We calculated the formation energy and mean nearest-neighbour distance of 6 crystals that contain oxygen with MACE-MPA-0+D3(BJ), using MACE, and collected the results in the table below.

| crystal | structure | formation energy (eV/atom) | mean nearest-neighbour distance (Å) |
|---|---|---|---|
| KLaTi2O6 | P4/mmm | -3.29 | 2.102 |
| Ta2Zn2O7 | Fd-3m | -2.33 | 2.035 |
| Li2ZrTeO6 | R3 | -2.33 | 1.966 |
| HfGe3O8 | Cm | -2.20 | 1.837 |
| ZnCdO2 | P6_3mc | -1.32 | 2.035 |
| GeC2O6 | C222 | -1.10 | 1.423 |

There is a tendency for a larger mean nearest-neighbour distance to come with a lower formation energy, with some exceptions. The trend does not hold for ZnCdO2 and Li2ZrTeO6. The mean nearest-neighbour distance is 2.035 Å for ZnCdO2 and 1.966 Å for Li2ZrTeO6, while the formation energy is -1.32 eV/atom for ZnCdO2, which is higher than the -2.33 eV/atom of Li2ZrTeO6. The largest mean nearest-neighbour distance in the table belongs to KLaTi2O6 (2.102 Å), and the smallest to GeC2O6 (1.423 Å).